Crystals of two elements and their bulk modulus and Young's modulus

For 10 crystals of two elements, the bulk modulus and Young's modulus were calculated with PET-OMAD-S. The program used was UPET. The table below shows the results. The mean atomic mass follows from the chemical formula alone, so it is not a calculated result.

```
crystal  structure  bulk modulus (GPa)  mean atomic mass (u)  Young's modulus (GPa)
OsRe7        P-6m2                 337                 186.7                 368.77
NbPt          R-3m                 209                 144.0                 180.77
TaNb        P2_1/m                 161                 136.9                  65.53
CuIr           P-1                 217                 127.9                 143.39
YTe      NiAs type                  62                 108.3                  74.30
TaNi2       I4/mmm                 214                  99.4                 192.93
PdGe          Pnma                 135                  89.5                 123.14
Ca2As       I4/mmm                  41                  51.7                  75.41
TiAl        P4/mmm                 107                  37.4                 155.54
TiC      rock salt                 277                  29.9                 396.63
```

OsRe7 has the highest bulk modulus, 337 GPa. Ca2As has the lowest, 41 GPa. Crystals with a higher Young's modulus mostly have a higher bulk modulus as well. This is a tendency, not a strict rule. Compare NbPt and CuIr. NbPt has the higher Young's modulus, 180.77 GPa against 143.39 GPa. Its bulk modulus, however, is lower: 209 GPa against 217 GPa.